For 14 crystals that contain oxygen, the table gives the maximum atomic spin moments as calculated with LDA. The calculations were run in VASP. The calculations start from structures that were relaxed earlier with r2SCAN. Unlike the other columns, the mean atomic mass needs no calculation, since it is fixed by the formula alone.

\begin{tabular}{lrrr}
\hline
crystal & structure & max. spin moment of an atom (μB) & mean atomic mass (u) \\
\hline
MnCr2O4 & spinel & 4.14 & 32 \\
CaFe2Si4O12 & C2 & 4.01 & 24 \\
TaFeO4 & C2/m & 3.93 & 50 \\
Ba2Fe2Se2OF2 & I4/mmm & 3.34 & 66 \\
Sr4MnCuO6 & C2/m & 3.07 & 47 \\
TiNbCr2O8 & Cmmm & 2.34 & 31 \\
Ba6Ni5O15 & R32 & 1.44 & 52 \\
HfTiMo2O8 & P2/m & 1.43 & 46 \\
Sr2GaOsO6 & Fm-3m & 0.99 & 53 \\
Sr2CuTeO6 & I4/m & 0.57 & 46 \\
TiNbRu2O8 & Cmmm & 0.56 & 39 \\
In2CuSnO6 & P-6m2 & 0.54 & 51 \\
Sr2CuSO6 & I4/m & 0.51 & 37 \\
Ca4RhIrO8 & C2/m & 0.29 & 42 \\
\hline
\end{tabular}

In this table, the maximum atomic spin moment and the mean atomic mass show no clear relation to each other. Among the crystals, 3 contain iron. Their mean maximum atomic spin moment is 3.76 μB, compared with 1.44 μB for the remaining ones. Of the crystals in the table, MnCr2O4 has the largest maximum atomic spin moment, at 4.14 μB, and Ca4RhIrO8 has the smallest, at 0.29 μB.